# Comparing degree of spin polarisation near the Fermi level and density of states near the Fermi level in crystals of two elements

The table below collects the degree of spin polarisation near the Fermi level and density of states near the Fermi level for 16 crystals of two elements, computed with optB88-vdW in VASP 6.6.1. For the structures, we used ones already relaxed with PBEsol, a separate method from the one used here. Keep in mind that the mean atomic mass is not an output of the calculations, because the formula fixes it.

| crystal | degree of spin polarisation (%) | mean atomic mass (u) | DOS within 0.2 eV of the Fermi level (states/eV per atom) |
|---|---|---|---|
| CrAu7 (Fm-3m) | 23.8 | 179 | 0.31 |
| TiAg3 (P6_3/mmc) | 26.1 | 93 | 1.03 |
| La2Co3 (Cmce) | 27.3 | 91 | 0.88 |
| CoAg (WC type) | 71.8 | 83 | 1.05 |
| CoPd (WC type) | 74.7 | 83 | 1.04 |
| NiPd (C2/m) | 70.4 | 83 | 1.52 |
| ZrFe2 (cubic Laves) | 19.1 | 68 | 1.03 |
| Co3Ge2 (P-6m2) | 26.5 | 64 | 0.88 |
| CoCu (WC type) | 66.4 | 61 | 1.03 |
| FeNi (P4/mmm) | 29.1 | 57 | 0.64 |
| FeNi (R-3m) | 51.2 | 57 | 1.17 |
| Fe2Si (P6_3/mmc) | 40.7 | 47 | 1.02 |
| Fe2N (P-31m) | 51.1 | 42 | 1.09 |
| MnSi (P6_3/mmc) | 7.2 | 42 | 0.98 |
| MnSi (zinc blende) | 17.3 | 42 | 0.63 |
| MnSi (NiAs type) | 6.1 | 42 | 0.96 |

Broadly, crystals with a higher degree of spin polarisation near the Fermi level also have a higher density of states near the Fermi level, though not every pair follows this. One exception is FeNi (P4/mmm) against ZrFe2: FeNi (P4/mmm) has the higher degree of spin polarisation near the Fermi level (29.1 % against 19.1 %), yet its density of states near the Fermi level is lower, 0.64 states/eV per atom against 1.03 states/eV per atom. Split the table into the 3 crystals that contain manganese and the others, and the mean degree of spin polarisation near the Fermi level is 10.2 % for the first group and 44.5 % for the second. If we look down the degree of spin polarisation near the Fermi level column, CoPd has the highest degree of spin polarisation near the Fermi level, 74.7 %, while MnSi (NiAs type) has the lowest degree of spin polarisation near the Fermi level, 6.1 %.